For 17 crystals that contain oxygen we computed the minimum direct gap and volume per atom with revPBE+D3(BJ) in CP2K, and the results are collected in the table.

| crystal | minimum direct gap (eV) | volume per atom (Å³) |
|---|---|---|
| SiGeO4 (P321) | 3.82 | 16.5 |
| MgGeO3 (R-3) | 3.82 | 10.0 |
| MgZnO2 (P4/mmm) | 2.89 | 9.7 |
| BaSeO4 (F-43m) | 3.31 | 19.2 |
| GeO2 (I-42d) | 4.02 | 15.5 |
| BaPbO2 (Pma2) | 1.70 | 20.6 |
| PbO (Pbcm) | 2.04 | 19.2 |
| SnPbO2 (P4/nmm) | 1.87 | 18.8 |
| ZnAl2O4 (spinel) | 4.16 | 9.5 |
| RbAgO (P4/nmm) | 0.61 | 25.9 |
| Al2O3 (R-3c) | 6.34 | 8.4 |
| Cu2O (Pn-3m) | 0.49 | 12.9 |
| BiIO (P4/nmm) | 1.81 | 23.9 |
| ZnGa2O4 (spinel) | 2.65 | 10.7 |
| MgO2 (R-3m) | 2.45 | 10.3 |
| CO2 (I-42d) | 8.08 | 7.8 |
| SiO2 (Ima2) | 6.15 | 17.4 |

If you compare two crystals from the table, the one with the larger volume per atom usually has the smaller minimum direct gap. The tendency does not hold for SiO2 and MgZnO2. The volume per atom of SiO2 is larger, 17.4 Å³ compared with 9.7 Å³, but its minimum direct gap, 6.15 eV, is larger than that of MgZnO2, 2.89 eV.